Density and formation energy of crystals of four elements

The table lists the density and formation energy of 8 crystals of four elements, calculated with PET-MAD-S 1.6 in UPET 0.3.1.

```
crystal       structure  density (g/cm³)  formation energy (eV/atom)
GaBAsP             Pmm2             4.63                      −0.177
Al3In2Sb2As3         Cm             4.68                      −0.376
MgInTe2I           P2/m             5.21                      −0.611
K2CdAu4S4          Ibam             6.65                      −0.710
ScSb2S4I         P4/mmm             3.59                      −0.722
BaAl4PbTe8         P422             5.11                      −0.824
BaHfBiSb            R3m             8.07                      −0.827
TiSi4GeN8            Pm             3.63                      −1.130
```

BaHfBiSb has the highest density in the table, 8.07 g/cm³, and ScSb2S4I the lowest, 3.59 g/cm³. Sorting by the density leaves the formation energy without any clear pattern. The density barely separates ScSb2S4I (3.59 g/cm³) from TiSi4GeN8 (3.63 g/cm³), while the formation energy does: −0.722 eV/atom against −1.130 eV/atom.